## Lattice parameter a, elastic constant C44 and effective hole mass in a set of crystals of space group P3m1 that contain selenium

The following table gives the lattice parameter a, elastic constant C44 and effective hole mass for 9 crystals of space group P3m1 that contain selenium. The values are results of PBE calculations run in the unnamed code. These calculations do not establish that each of the crystals can be prepared, and some have so far been described only on paper.

```
crystal        a (Å)  C44 (GPa)  hole mass (mₑ)
Mg2Cd2TeSe3   4.4052       12.5           0.419
Be3HgSeS3     3.6458       36.6           0.680
Mg3HgSeS3     4.1383       14.8           0.451
Zn3HgSeS3     3.9813       22.0           0.303
Zn3CdSe2S2    4.0149       20.6           0.337
Pb6TeSe5      5.3044       10.1           0.345
Mg3Te2Se      4.4782       11.4           0.458
Mg2Zn4Se5S    4.0715       17.4           0.396
ZnBe2Cd3Se5S  4.0157       17.7           0.337
```

Without exception, the order of the crystals by lattice parameter a runs opposite to their order by elastic constant C44.